Calculated outward shift of the neighbours and defect formation energy for 15 point defects in crystals that contain ruthenium are tabulated here. Method: SevenNet-0, program: SevenNet 0.13.0.

```
crystal,crystal structure,defect,mean outward shift of neighbours (Å),defect formation energy (eV)
NiPd2RuGe2,P-4m2,"Ni vacancy, cell of 23 atoms",-0.104,0.27
RuRe,R-3m,"Re vacancy, cell of 31 atoms",-0.078,2.73
ScRu,R-3m,"Ru-on-Sc antisite, +2% biaxial strain in the (111) plane, cell of 32 atoms",-0.056,3.47
Al2NiRu,P4/mmm,"Ru vacancy, −3% biaxial strain in the (001) plane, cell of 31 atoms",-0.043,0.97
Al6Co3NiRu2,Pmmm,"Al vacancy (next to 6 Al, 4 Co and 4 Ru), cell of 23 atoms",-0.014,3.58
LiZn2Ru,Heusler,"Ru-on-Li antisite, cell of 32 atoms",-0.008,0.71
RhRu,R-3m,"Rh-on-Ru antisite, cell of 32 atoms",-0.001,0.12
RuSi,P2_13,"Ru-on-Si antisite, cell of 32 atoms",0.021,3.41
NbRu3,Cu3Au type,"Nb-on-Ru antisite, cell of 32 atoms",0.037,0.54
RuB2,Pmmn,"B vacancy, cell of 23 atoms",0.046,0.63
Pt4Ru,I4/mmm,"Pt-on-Ru antisite, cell of 25 atoms",0.049,0.22
Al2Ru,Fddd,"Al-on-Ru antisite, cell of 24 atoms",0.056,3.18
NiRuSi4,P4/mmm,"Si-on-Ni antisite, cell of 24 atoms",0.118,1.72
RuGe,CsCl type,"Ge-on-Ru antisite, cell of 32 atoms",0.134,1.55
RuPbO4,P-42_1m,"Pb-on-Ru antisite, cell of 24 atoms",0.196,0.99
```

The Pb-on-Ru antisite in RuPbO4 has the largest outward shift of the neighbours (0.196 Å), the Ni vacancy in NiPd2RuGe2 the smallest (-0.104 Å). In this set, the outward shift of the neighbours does not follow the defect formation energy in any clear way. For each defect: neutral charge, atoms added or removed via the pure elements.